**Computed change in volume per atom, maximum gap near the Fermi level and distance to the site's neighbours of point defects in crystals that contain gallium**

We report the change in volume per atom, maximum gap near the Fermi level and distance to the site's neighbours of 12 point defects in crystals that contain gallium. Each value was calculated with rVV10, as implemented in the unnamed plane-wave code.

| crystal | crystal structure | defect | change in volume (%) | max. gap near the Fermi level (eV) | mean distance to neighbours (Å) |
|---|---|---|---|---|---|
| Ga2SnI6 | R3 | Pb-doped, cell of 36 atoms | 0.2 | 1.64 | 3.300 |
| Ga8Se5S3 | P3m1 | Te-doped, cell of 48 atoms | 1.8 | 0.44 | 2.683 |
| Al3Ga5Se4S4 | P3m1 | Te-doped, cell of 48 atoms | 1.9 | 0.54 | 2.675 |
| GaSe | P6_3/mmc | Te-doped, cell of 32 atoms | 1.6 | 0.33 | 2.664 |
| Ga3Se2S | P3m1 | Te-doped, cell of 36 atoms | 1.4 | 0.35 | 2.662 |
| GaInSeS | P-6m2 | Cl-doped, cell of 32 atoms | 0.1 | 0.37 | 2.615 |
| Al2GaTe3 | C2/m | Si-doped, cell of 36 atoms | -0.5 | 0.86 | 2.604 |
| AlGa7Se5S3 | P3m1 | In-doped, cell of 48 atoms | 0.8 | 0.69 | 2.592 |
| GaS | P6_3/mmc | Hg-doped, cell of 32 atoms | 0.3 | 0.72 | 2.580 |
| Ga4Te3S | Cm | Si-doped, cell of 32 atoms | -0.1 | 0.39 | 2.573 |
| Ga3InSe4 | P3m1 | Al-doped, cell of 32 atoms | -1.0 | 0.22 | 2.473 |
| Ga3InTeS3 | P3m1 | Zn-doped, cell of 32 atoms | -1.1 | 0.39 | 2.438 |

Where the distance to the site's neighbours is larger, the change in volume per atom is usually larger too. The trend does not hold for Pb-doped Ga2SnI6 and Te-doped GaSe. Although the distance to the site's neighbours of Pb-doped Ga2SnI6 is larger (3.300 Å compared with 2.664 Å), its change in volume per atom is smaller, at 0.2 % against 1.6 %.

A further exception involves Cl-doped GaInSeS and In-doped AlGa7Se5S3: Cl-doped GaInSeS has the larger distance to the site's neighbours (2.615 Å against 2.592 Å for In-doped AlGa7Se5S3), while its change in volume per atom (0.1 %) is smaller than that of In-doped AlGa7Se5S3 (0.8 %). The distance to the site's neighbours spans from 2.438 Å for Zn-doped Ga3InTeS3 to 3.300 Å for Pb-doped Ga2SnI6. Crystals that contain indium, 3 in number, have a mean distance to the site's neighbours of 2.509 Å, whereas the others have one of 2.704 Å. Si-doped Al2GaTe3 and In-doped AlGa7Se5S3 are close in distance to the site's neighbours (2.604 Å versus 2.592 Å) but differ clearly in change in volume per atom (-0.5 % versus 0.8 %).